The table below lists outward shift of the neighbours and maximum shift of a host atom for 11 point defects in crystals that contain arsenic, all calculated with PET-OMat-S in UPET.

```
crystal	crystal structure	defect	mean outward shift of neighbours (Å)	max. shift of a host atom (Å)
In4Sb3As	P-43m	As-on-In antisite, cell of 32 atoms	-0.035	0.069
Ga3InAs4	P-43m	In vacancy, cell of 31 atoms	-0.325	0.325
AlGaSbAs	R3m	Ga-on-Sb antisite, cell of 28 atoms	-0.125	0.164
Ga2InAs3	P3m1	In-on-Ga antisite (site 2 of 2), cell of 24 atoms	0.117	0.154
AlAs	wurtzite	Al vacancy, cell of 71 atoms	-0.200	0.206
LiBeAs	P4/nmm	Li vacancy, cell of 47 atoms	-0.013	0.080
Al2GaAs3	P3m1	As vacancy (next to 1 Al and 3 Ga), cell of 23 atoms	-0.143	0.504
GaIn2SbAs2	P3m1	Ga-on-In antisite (site 1 of 4), cell of 48 atoms	-0.123	0.144
BAs	–	As vacancy, sheet, cell of 31 atoms	-0.398	0.797
Al3In3As5P	P3m1	In vacancy (site 1 of 3), cell of 35 atoms	-0.136	0.148
GaInAsP	Pmm2	Ga vacancy (site 2 of 3), cell of 23 atoms	-0.087	0.126
```

Crystals with a larger outward shift of the neighbours mostly have a smaller maximum shift of a host atom, though not in every case. The In-on-Ga antisite in Ga2InAs3 goes against this: its outward shift of the neighbours is larger than that of the Ga vacancy in GaInAsP (0.117 Å against −0.087 Å), yet its maximum shift of a host atom is larger, 0.154 Å against 0.126 Å. Of all entries, the As vacancy in BAs shows the largest maximum shift of a host atom, 0.797 Å, and the As-on-In antisite in In4Sb3As the smallest, 0.069 Å.